The table lists 8 crystals that contain strontium with their formation energy, volume per atom and band gap. We calculated these values with HSE06, using the unnamed plane-wave code.

| crystal | formation energy (eV/atom) | volume per atom (Å³) | band gap (eV) |
|---|---|---|---|
| SrCaLiPt (Cm) | -0.525 | 30.66 | 0.0 |
| BaSr2CaSb2O (I4mm) | -1.689 | 31.26 | 1.5 |
| SrCaGe2O6 (Pmma) | -2.259 | 10.66 | 2.4 |
| Sr3NiO4 (Pm-3m) | -2.187 | 15.37 | 2.4 |
| SrZnO2 (Cmcm) | -2.146 | 13.84 | 3.8 |
| SrO2 (Cmcm) | -1.892 | 17.36 | 4.4 |
| Sr3CaO4 (Pm-3m) | -2.786 | 16.36 | 4.9 |
| SrGeF6 (Fm-3m) | -3.211 | 18.70 | 8.7 |

SrCaLiPt has the highest formation energy in the table, at -0.525 eV/atom. SrGeF6 has the lowest, at -3.211 eV/atom. Crystals with a larger band gap tend to have a lower formation energy. The trend is not strict. SrO2 and SrCaGe2O6 run against this trend. SrO2 has the larger band gap (4.4 eV against 2.4 eV). Yet its formation energy is higher (-1.892 eV/atom against -2.259 eV/atom).